I calculated the Poisson's ratio, formation energy, shear modulus and lattice parameter c of 12 crystals of space group P31m with PBE, using the unnamed plane-wave code, and the values are collected in the table below.

```
crystal	Poisson's ratio	formation energy (eV/atom)	shear modulus (GPa)	c (Å)
Mg3Zn3TeSe3S2	0.326	-0.95	19.9	6.7473
Al5GaSb6	0.255	-0.16	28.5	7.2242
MgZn3Cd2O6	0.368	-1.46	32.1	5.4737
Al5GaP6	0.262	-0.60	46.2	6.3857
Mg2Zn3CdO6	0.350	-1.75	38.8	5.3147
Al5GaN6	0.244	-1.22	117.4	5.0625
Al5GaAs6	0.255	-0.46	38.9	6.6482
Ga6P5N	0.237	-0.36	54.9	6.1938
Cd6Te2SeS3	0.348	-0.55	14.8	7.1778
B6P5N	0.135	-0.37	175.3	5.1357
Cd6TeSe2S3	0.350	-0.59	15.3	7.0871
Al5GaAs3P3	0.258	-0.52	42.3	6.5171
```

I get the highest Poisson's ratio for MgZn3Cd2O6 (0.368) and the lowest Poisson's ratio for B6P5N (0.135). I see a general trend: a higher Poisson's ratio usually comes with a lower shear modulus. One case that goes against this is MgZn3Cd2O6 and Cd6Te2SeS3: MgZn3Cd2O6 has the higher Poisson's ratio of the two (0.368 against 0.348), yet its shear modulus of 32.1 GPa is higher than the 14.8 GPa of Cd6Te2SeS3. A further case is Al5GaP6 compared with Al5GaSb6. With 0.262 against 0.255, Al5GaP6 has a higher Poisson's ratio, though its shear modulus is higher, at 46.2 GPa for Al5GaP6 and 28.5 GPa for Al5GaSb6. For the 4 crystals that contain cadmium I get a mean Poisson's ratio of 0.354, against 0.246 for all the others.